Below are 13 crystals of three elements with their density and volume per atom. All values were calculated with r2SCAN using GPAW 26.7.0.

<table>
<tr><th>crystal</th><th>structure</th><th>density (g/cm³)</th><th>volume per atom (Å³)</th></tr>
<tr><td>Ti3Nb2Cu5</td><td>P3m1</td><td>7.3</td><td>14.8</td></tr>
<tr><td>SiGe7Sn4</td><td>P3m1</td><td>5.3</td><td>26.5</td></tr>
<tr><td>MoSnS4</td><td>Cmmm</td><td>4.5</td><td>21.1</td></tr>
<tr><td>TiCo4Mo</td><td>F-43m</td><td>8.9</td><td>11.9</td></tr>
<tr><td>GaIn2P3</td><td>P3m1</td><td>4.5</td><td>24.0</td></tr>
<tr><td>Y2Ga8Co</td><td>P4/mmm</td><td>6.8</td><td>17.7</td></tr>
<tr><td>Al3CuRh</td><td>P-3m1</td><td>5.4</td><td>15.2</td></tr>
<tr><td>BaGa3Sn2</td><td>P-3m1</td><td>6.2</td><td>26.2</td></tr>
<tr><td>PdMoSi</td><td>half-Heusler</td><td>7.4</td><td>17.2</td></tr>
<tr><td>Ba2Ni5Ge4</td><td>C2/m</td><td>6.8</td><td>19.2</td></tr>
<tr><td>HfTiN2</td><td>R-3m</td><td>9.9</td><td>10.7</td></tr>
<tr><td>ZrFe6Ge6</td><td>P6/mmm</td><td>7.9</td><td>14.0</td></tr>
<tr><td>NiRuGe2</td><td>P4/mmm</td><td>9.7</td><td>13.1</td></tr>
</table>

The tendency is clear but not strict: a larger volume per atom usually means a lower density. Ba2Ni5Ge4 and Al3CuRh do not fit. The volume per atom is larger for Ba2Ni5Ge4 (19.2 Å³ against 15.2 Å³), while the density of Ba2Ni5Ge4 is higher (6.8 g/cm³ against 5.4 g/cm³). Although Ba2Ni5Ge4 has the larger volume per atom, it is denser than Al3CuRh, since its atoms weigh more on average, 78.1 u against 49.5 u. The 3 crystals that contain titanium have a mean density of 8.7 g/cm³, the others one of 6.5 g/cm³.